## Computed lattice parameters a for crystals of the CsCl type

PBE calculations performed in VASP provide the lattice parameters a of the 9 crystals of the CsCl type collected here. The mean atomic mass listed in the table is obtained from the formula and does not depend on the calculations.

| crystal | a (Å) | mean atomic mass (u) |
|---|---|---|
| CsGa | 4.4829 | 101.3 |
| KAl | 4.1334 | 33.0 |
| TaTe | 3.4186 | 154.3 |
| BiO | 3.2219 | 112.5 |
| WGe | 3.1379 | 128.2 |
| CaC | 3.1247 | 26.0 |
| GaIr | 3.0613 | 131.0 |
| ZnCu | 2.9685 | 64.5 |
| CuO | 2.6251 | 39.8 |

Mean atomic mass and lattice parameter a do not appear to be related in any clear way here. The lattice parameter a ranges from 2.6251 Å for CuO to 4.4829 Å for CsGa.